Crystals that contain scandium: band gaps

This table brings together 7 crystals that contain scandium and their band gaps. The numbers come from rev-vdW-DF2 calculations run in CP2K. Before these calculations, all structures were relaxed with PBE. We did not calculate the mean atomic mass. It is simply worked out from the chemical formula. Not all of these crystals are known to be makeable. Calculations like these cannot show that, and some of the crystals exist only on paper.

| crystal | structure | mean atomic mass (u) | band gap (eV) |
|---|---|---|---|
| Li2ScTaS4 | P2/m | 46.0 | 0.0 |
| Li4Sc2TaNbS8 | C2/m | 40.5 | 0.0 |
| ScAl2Ga4InN8 | I-4m2 | 37.8 | 1.6 |
| ScInBN3 | P-3m1 | 35.4 | 0.7 |
| ScAlGa2N4 | P-42m | 33.4 | 2.3 |
| Sc2AlN3 | I4/mmm | 26.5 | 0.3 |
| ScBN2 | P3m1 | 20.9 | 2.0 |

The band gap and the mean atomic mass mostly pull in opposite directions here: a larger band gap usually comes with a lower mean atomic mass. ScAl2Ga4InN8 goes against this: its band gap is larger than that of Sc2AlN3 (1.6 eV against 0.3 eV), yet its mean atomic mass is higher (37.8 u against 26.5 u).